**Calculated defect formation energy and maximum shift of a host atom of point defects in crystals that contain lead**

For 7 point defects in crystals that contain lead, we calculated defect formation energy and maximum shift of a host atom with r2SCAN, using GPAW. The results are given in the following table.

| crystal | crystal structure | defect | defect formation energy (eV) | max. shift of a host atom (Å) |
|---|---|---|---|---|
| Au2Pb | cubic Laves | Au vacancy, cell of 23 atoms | 0.561 | 0.09 |
| Si10Ge12SnPb | P1 | Si vacancy (site 6 of 10), cell of 23 atoms | 2.574 | 0.53 |
| Sn4PbTe5 | I4/mmm | Sn vacancy (site 2 of 2), cell of 29 atoms | 1.032 | 0.19 |
| PbSe | rock salt | Se-on-Pb antisite, cell of 32 atoms | 4.508 | 0.00 |
| Si5PbC6 | Pm | C vacancy (site 1 of 6), cell of 23 atoms | 2.153 | 0.56 |
| PbS | rock salt | Cu interstitial, cell of 33 atoms | 1.484 | 0.30 |
| Li3Pb | Fm-3m | Li vacancy (next to 4 Li and 4 Pb), cell of 31 atoms | 0.707 | 0.24 |

In this table, the maximum shift of a host atom and the defect formation energy show no clear relation to each other.

Defect energies here refer to neutral defects and to exchange of atoms with the pure elements.